### Computed density and volume per atom for a set of crystals of three elements

We calculated the density and volume per atom of 11 crystals of three elements with PBEsol, using the unnamed code, and collect the results in the table below. Unlike the other columns, the mean atomic mass does not result from the calculations and is obtained from the formula alone.

| crystal | density (g/cm³) | mean atomic mass (u) | volume per atom (Å³) |
|---|---|---|---|
| TiSiN2 (P4/nmm) | 4.93 | 25.99 | 8.76 |
| Mg3VO4 (Pm-3m) | 4.14 | 23.48 | 9.41 |
| Co3Si4Ge (R3) | 6.26 | 45.22 | 11.99 |
| LiFe6Ge4 (R-3m) | 7.81 | 57.50 | 12.22 |
| TaCo2Si2 (I4/mmm) | 9.51 | 71.00 | 12.39 |
| NiPtGe (Pmmn) | 13.22 | 108.80 | 13.67 |
| TiTaW2 (Heusler) | 15.44 | 149.12 | 16.04 |
| ZrHfS4 (R-3m) | 6.01 | 66.33 | 18.34 |
| LiInSe2 (I-42d) | 4.50 | 69.93 | 25.81 |
| Sn3TeSe2 (C2/c) | 6.38 | 106.95 | 27.85 |
| GaAlSb2 (P3m1) | 4.90 | 85.06 | 28.84 |

The volume per atom ranges from 8.76 Å³ for TiSiN2 to 28.84 Å³ for GaAlSb2. In general, the mean atomic mass increases with the volume per atom, so that a larger volume per atom mostly goes along with a higher mean atomic mass. For LiInSe2 and NiPtGe the trend is reversed: LiInSe2 has the larger volume per atom of the two (25.81 Å³ against 13.67 Å³), while its mean atomic mass is lower (69.93 u against 108.80 u). Another deviation is found when GaAlSb2 is compared with TiTaW2. The larger volume per atom belongs to GaAlSb2 (28.84 Å³, compared with 16.04 Å³ for TiTaW2), but the mean atomic mass of GaAlSb2, 85.06 u, is lower than that of TiTaW2, 149.12 u. Averaged over the 3 crystals that contain silicon, the volume per atom is 11.05 Å³, against 19.02 Å³ for the others.